# Results for films with (110) faces: work function and density of states near the Fermi level

The table lists work function and density of states near the Fermi level for 8 films with (110) faces. We compute all values with PBE in CP2K. Before these calculations, another method, PBEsol, relaxes the crystal structures.

| crystal | crystal structure | film | work function (eV) | DOS within 0.2 eV of the Fermi level (states/eV per atom) |
|---|---|---|---|---|
| CoNiSiGe(110) | Pmm2 | 6.7 Å | 4.70 | 0.704 |
| TiAlRu2(110) | P4/mmm | 8.5 Å | 4.66 | 0.675 |
| Ga2Pt(110) | antifluorite | 4.2 Å | 4.47 | 0.518 |
| ZnAlPd(110) | half-Heusler | 8.3 Å | 4.07 | 0.383 |
| HfTiSi2Ge2(110) | F222 | 8.6 Å | 3.98 | 0.597 |
| Ti2CN(110) | P4/mmm | 8.5 Å | 3.46 | 0.262 |
| NbO(110) | Pm-3m | 13.8 Å | 3.25 | 0.557 |
| Ba3Sr(110) | Fm-3m | 13.7 Å | 2.45 | 1.401 |

The density of states near the Fermi level spans from 0.262 states/eV per atom for Ti2CN(110) to 1.401 states/eV per atom for Ba3Sr(110). Comparing the density of states near the Fermi level with the work function across the table reveals no clear pattern.